## Results for point defects in crystals that contain molybdenum: change in volume per atom and distance to the site's neighbours

Below you will find change in volume per atom and distance to the site's neighbours of 6 point defects in crystals that contain molybdenum. The numbers come from PET-MAD-S 1.6 calculations run in UPET.

| crystal | crystal structure | defect | change in volume (%) | mean distance to neighbours (Å) |
|---|---|---|---|---|
| MoSi2C3 | P3m1 | 25% In | 8.3 | 2.1704 |
| W3MoO12 | P4 | Nb-doped, cell of 32 atoms | 0.8 | 1.9213 |
| MoN | P6_3/mmc | 6.25% W | 0.2 | 2.1185 |
| Mo | bcc | Na-doped, cell of 32 atoms | 0.2 | 2.7986 |
| NbMo2 | Fmmm | 8.33% Ta | -0.1 | 2.8001 |
| ZrMo2 | cubic Laves | W-doped, cell of 24 atoms | -2.3 | 3.1270 |

For change in volume per atom, the range runs from -2.3 % for W-doped ZrMo2 up to 8.3 % for MoSi2C3 with 25% In. In most cases a larger distance to the site's neighbours goes along with a smaller change in volume per atom. Compare MoSi2C3 with 25% In with Nb-doped W3MoO12: MoSi2C3 with 25% In has the larger distance to the site's neighbours, 2.1704 Å against 1.9213 Å, and still its change in volume per atom is larger, 8.3 % against 0.8 %.